The following table gives the calculated volume per atom, effective hole mass, effective electron mass and formation energy of 16 crystals of space group Imm2. The calculations were carried out with PBEsol in GPAW 26.7.0.

| crystal | volume per atom (Å³) | hole mass (mₑ) | electron mass (mₑ) | formation energy (eV/atom) |
|---|---|---|---|---|
| Si2Ge3SnN8 | 10.0 | 0.9 | 0.25 | −0.3874 |
| Ti2SiSnO8 | 10.2 | 1.7 | 1.38 | −2.5876 |
| ScAlInN3 | 10.7 | 0.5 | 0.52 | −0.9516 |
| Zr2SiSnO8 | 11.3 | 1.7 | 0.46 | −2.7439 |
| SrSc2TiO6 | 12.2 | 1.6 | 3.47 | −3.2715 |
| BaSc2TiO6 | 12.6 | 1.6 | 3.33 | −3.2283 |
| BaTi2SnO6 | 12.7 | 0.9 | 0.87 | −2.7553 |
| Mg2Cd3SeS4 | 19.4 | 0.5 | 0.29 | −0.8828 |
| Mg2Pb3SeS4 | 23.1 | 0.4 | 0.26 | −0.8302 |
| ZnCd2SeS2 | 23.7 | 0.2 | 0.10 | −0.6616 |
| Cd5SeS4 | 25.2 | 0.3 | 0.10 | −0.6229 |
| ZnCd4Se3S2 | 25.3 | 0.2 | 0.08 | −0.6147 |
| Al5Sb4P | 27.1 | 0.3 | 0.40 | −0.1877 |
| Cd3TeSeS | 28.6 | 0.1 | 0.06 | −0.5065 |
| MgZnHgTe3 | 31.8 | 0.2 | 0.07 | −0.4455 |
| KLiGe2 | 35.1 | 0.9 | 0.57 | 0.1597 |

At one end of the range lies SrSc2TiO6, with an effective electron mass of 3.47 mₑ, and at the other end lies Cd3TeSeS, with an effective electron mass of 0.06 mₑ. The effective hole mass and the effective electron mass are broadly related in the same sense, a larger effective hole mass usually going with a larger effective electron mass. An exception is provided by Si2Ge3SnN8 and Al5Sb4P. The effective hole mass is larger for Si2Ge3SnN8, at 0.9 mₑ compared with 0.3 mₑ, yet the effective electron mass of Si2Ge3SnN8 is smaller, at 0.25 mₑ compared with 0.40 mₑ. A further exception is provided by Zr2SiSnO8 and BaTi2SnO6. The larger effective hole mass is found for Zr2SiSnO8 (1.7 mₑ against 0.9 mₑ), yet its effective electron mass of 0.46 mₑ is smaller than the 0.87 mₑ obtained for BaTi2SnO6.

Whether each of these crystals can actually be made is not established by such calculations. Some are known only as computed structures.